### Calculated formation energy, mean nearest-neighbour distance and density across crystals that contain zinc

For 13 crystals that contain zinc, the table reports formation energy, mean nearest-neighbour distance and density. All entries come from MACE-MPA-0 calculations run in MACE.

```
crystal,structure,formation energy (eV/atom),mean nearest-neighbour distance (Å),density (g/cm³)
ZnPb2S3,P-3m1,-0.4580,2.8299,6.8
ZnAlAu,half-Heusler,-0.2772,2.6318,8.6
TiZnTl2S4,C2/m,-0.7435,2.5834,5.9
Zn3SeS2,P3m1,-0.7733,2.3773,4.4
Zn2Cd3O5,R-3m,-1.2319,2.2672,7.5
CaZnPt3O8,R3m,-1.2063,2.0726,8.1
TiZnAg2O4,P-3m1,-1.4297,2.0528,6.4
Zn3Cd2O5,Cm,-1.3815,2.0425,5.9
Zn2CdO3,C2,-1.4064,2.0400,5.8
ZnGa2SnO6,P-6m2,-1.5192,2.0096,5.8
Mg2ZnO3,P3m1,-2.3662,1.9915,3.7
Mg2ZnCuO4,Pm,-1.8716,1.9571,3.9
ZnBe3O4,Amm2,-2.4322,1.6675,3.8
```

At -0.2772 eV/atom, the formation energy of ZnAlAu is the highest listed. ZnBe3O4 sits at the other end with -2.4322 eV/atom. Crystals with a larger mean nearest-neighbour distance mostly have a higher formation energy as well, though not without exceptions. Consider ZnPb2S3 and ZnAlAu. Although the mean nearest-neighbour distance of ZnPb2S3 is larger (2.8299 Å against 2.6318 Å), its formation energy is lower: -0.4580 eV/atom against -0.2772 eV/atom.